**Formation energy, longitudinal speed of sound and elastic constant C44 of crystals that contain tin**

The table covers 17 crystals that contain tin. Each row gives the formation energy, longitudinal speed of sound and elastic constant C44 as calculated with PET-MAD-S 1.6 in UPET 0.3.1.

| crystal | structure | formation energy (eV/atom) | longitudinal speed of sound (km/s) | C44 (GPa) |
|---|---|---|---|---|
| KSn2AsBr2 | P-6m2 | -0.85 | 3.35 | 20.54 |
| GeSnPb2 | R3m | 0.19 | 2.94 | 13.84 |
| MgSnTeSe | P4/mmm | -0.70 | 4.02 | 21.10 |
| CuAuSn2 | R3 | -0.05 | 3.40 | 27.84 |
| Cu4AgSn | F-43m | 0.04 | 4.23 | 46.62 |
| CaSnNCl | R3m | -1.17 | 3.52 | 6.93 |
| Sn5C3 | P-43m | 0.94 | 4.69 | 51.08 |
| HgSnTeSe | P4/mmm | -0.23 | 3.18 | 14.12 |
| SnAs | rock salt | -0.04 | 4.17 | 27.95 |
| CdSnP2 | I-42d | -0.18 | 4.49 | 36.75 |
| GeSn3C2 | P3m1 | 0.70 | 4.84 | 40.30 |
| CaLaSn | P6_3/mmc | -0.70 | 3.94 | 35.95 |
| Cu2HgSnTe4 | I-4 | -0.19 | 3.26 | 25.06 |
| Cs2GeSnBr6 | P4/mmm | -1.41 | 2.98 | 8.09 |
| SnPb3SeS3 | Pm-3m | -0.61 | 3.57 | 15.85 |
| GeSnTeSe | R3m | -0.22 | 2.98 | 27.25 |
| Si12GeSn | R3m | 0.05 | 7.06 | 43.80 |

The formation energy ranges from -1.41 eV/atom for Cs2GeSnBr6 up to 0.94 eV/atom for Sn5C3. There is a tendency for the elastic constant C44 to be higher where the formation energy is higher. GeSnPb2 and CaLaSn go against this: the formation energy of GeSnPb2 is higher (0.19 eV/atom against -0.70 eV/atom), yet its elastic constant C44 is lower (13.84 GPa against 35.95 GPa).